For 11 films that contain niobium, work function, mean nearest-neighbour distance and density of states near the Fermi level were calculated with GPAW 26.7.0 at the LDA level, and the results are collected below.

| crystal | crystal structure | film | work function (eV) | mean nearest-neighbour distance (Å) | DOS within 0.2 eV of the Fermi level (states/eV per atom) |
|---|---|---|---|---|---|
| Nb2W7(001) | – | 14 Å, Nb at the surface | 4.176 | 2.7035 | 0.92 |
| Nb2AsP(100) | Imm2 | 6.7 Å | 4.819 | 2.4517 | 0.70 |
| Nb2V3Si10(001) | – | 10 Å, Nb at the surface | 3.967 | 2.4721 | 0.64 |
| NbNiSi(110) | half-Heusler | 5.9 Å | 4.776 | 2.3501 | 0.58 |
| NbAlRu2(110) | P4/mmm | 8.7 Å | 4.821 | 2.5611 | 0.53 |
| NbAs2(100) | C2/m | 8.1 Å | 4.818 | 2.5972 | 0.48 |
| NbMoAs2(100) | Imm2 | 5.0 Å | 4.722 | 2.4829 | 0.45 |
| Ta2NbC3(10-10) | P-3m1 | 10.8 Å | 4.453 | 2.0962 | 0.42 |
| TaNbC2(11-20) | R-3m | 6.3 Å | 4.405 | 2.1016 | 0.42 |
| NbSi2(001) | I4/mmm | 8.2 Å | 4.320 | 2.5153 | 0.37 |
| Hf3Nb2Ge10(001) | – | 9 Å, Nb at the surface | 4.584 | 2.5979 | 0.36 |

In this table, density of states near the Fermi level and mean nearest-neighbour distance show no clear relation to each other. For density of states near the Fermi level, the range runs from 0.36 states/eV per atom for Hf3Nb2Ge10(001) up to 0.92 states/eV per atom for Nb2W7(001).